Below you'll find formation energy and mean nearest-neighbour distance of 19 crystals that contain copper, as calculated with SevenNet-0 in SevenNet 0.13.0. Unlike the other columns, the mean atomic mass follows from the formula alone.

| crystal | structure | formation energy (eV/atom) | mean atomic mass (u) | mean nearest-neighbour distance (Å) |
|---|---|---|---|---|
| AlCuF4 | R-3m | -2.318 | 27.8 | 1.988 |
| AlGaCu2O4 | Imm2 | -1.729 | 36.0 | 1.897 |
| CuAg2C3S3N3 | Cm | 0.151 | 37.8 | 1.533 |
| CuSeCN | P6_3mc | 0.183 | 42.1 | 1.514 |
| Ba2YCu3O7 | Pmmm | -1.852 | 51.2 | 2.099 |
| SrLa2Cu2O6 | I4/mmm | -2.309 | 53.5 | 2.135 |
| Ti3Cu2 | I4/mmm | -0.125 | 54.1 | 2.663 |
| NiCu | P4/nmm | 0.013 | 61.1 | 2.496 |
| CoCu | R-3m | 0.133 | 61.2 | 2.492 |
| CuPb2TeO6 | I4/m | -0.997 | 70.2 | 2.117 |
| CuSe | NiAs type | -0.078 | 71.3 | 2.573 |
| Al8CuPtIr2 | C222 | -0.671 | 71.6 | 2.583 |
| ScInCu2 | Heusler | -0.326 | 71.7 | 2.777 |
| Co2CuAg | R3m | 0.177 | 72.3 | 2.494 |
| CaCu2Sn2 | C2/m | -0.335 | 80.9 | 2.724 |
| CaCu2Sn2 | Cmcm | -0.311 | 80.9 | 2.714 |
| YInCu2 | Heusler | -0.334 | 82.7 | 2.880 |
| Zn2AlCuTe4 | Aem2 | -0.430 | 91.5 | 2.605 |
| Cu5AuSn2 | Amm2 | -0.006 | 94.0 | 2.675 |

Mostly, the crystals with a larger mean nearest-neighbour distance also show a higher mean atomic mass. An exception shows up with Ti3Cu2, whose mean nearest-neighbour distance of 2.663 Å is larger than that of Co2CuAg (2.494 Å). Its mean atomic mass, 54.1 u, is nonetheless lower than the 72.3 u of Co2CuAg. For CuSeCN the mean nearest-neighbour distance is 1.514 Å, the smallest in the set, whereas YInCu2 reaches 2.880 Å, the largest. Between Ti3Cu2 and CaCu2Sn2 (Cmcm) there is little difference in mean nearest-neighbour distance (2.663 Å vs. 2.714 Å), but a clear one in mean atomic mass (54.1 u vs. 80.9 u).